## A table of maximum atomic spin moment, maximum gap near the Fermi level and outward shift of the neighbours for silicon vacancies

In the following table, 6 silicon vacancies are compared by their maximum atomic spin moment, maximum gap near the Fermi level and outward shift of the neighbours, each value calculated with PBE in VASP 6.6.1.

```
crystal,crystal structure,defect,max. spin moment of an atom (μB),max. gap near the Fermi level (eV),mean outward shift of neighbours (Å)
SiO2,P3_121,"Si vacancy, cell of 26 atoms",0.80,4.1,-0.10
In2Si2O7,C2/m,"Si vacancy, cell of 32 atoms",0.85,1.4,0.09
Si3N4,I-43d,"Si vacancy, cell of 27 atoms",0.44,3.3,0.14
Si2GeN4,Pm,"Si vacancy (site 1 of 4), cell of 27 atoms",0.62,2.6,0.15
HfSi3O8,P2,"Si vacancy (site 3 of 3), cell of 23 atoms",0.44,4.4,0.19
SiC,P6_3mc,"Si vacancy (site 1 of 2), +1.2% biaxial strain in the (0001) plane, cell of 31 atoms",0.00,0.8,0.24
```

With 0.24 Å, the Si vacancy in SiC shows the largest outward shift of the neighbours of the set, whereas the Si vacancy in SiO2, at -0.10 Å, shows the smallest outward shift of the neighbours. In most cases, a crystal with a larger outward shift of the neighbours has a smaller maximum atomic spin moment.

The Si vacancy in In2Si2O7 and the Si vacancy in SiO2 run against this tendency: the outward shift of the neighbours of the Si vacancy in In2Si2O7 is larger (0.09 Å against -0.10 Å), yet its maximum atomic spin moment is larger (0.85 μB against 0.80 μB). Averaged over the 3 crystals that contain oxygen, the outward shift of the neighbours is 0.06 Å. For the remaining crystals the mean is 0.18 Å.